Table of band gaps for crystals of four elements

For 7 crystals of four elements we computed the band gaps with SCAN in VASP, and the results are collected in the table. The crystal structures were relaxed beforehand with PBEsol, a different method from the one used for these values. The mean atomic mass in the table is not a result of the calculations but follows directly from the formula.

```
crystal      structure  band gap (eV)  mean atomic mass (u)
Ga2In3Sb4As        R3m          0.000                   105
HfTaCN            P3m1          0.000                    96
BaAlGeH           P3m1          0.947                    59
Al5SbAs3P           Cm          0.984                    51
Li2NiW2O8          P-1          2.266                    44
ZrHfSi2O8         C222          4.171                    38
SrTi2SnO6        Fm-3m          1.833                    40
```

If you compare two crystals from the table, the one with the larger band gap usually has the lower mean atomic mass. Compare Li2NiW2O8 with SrTi2SnO6. Although Li2NiW2O8 has a larger band gap (2.266 eV versus 1.833 eV), its mean atomic mass is higher (44 u versus 40 u). The 3 crystals that contain oxygen have a mean band gap of 2.757 eV, the others one of 0.483 eV.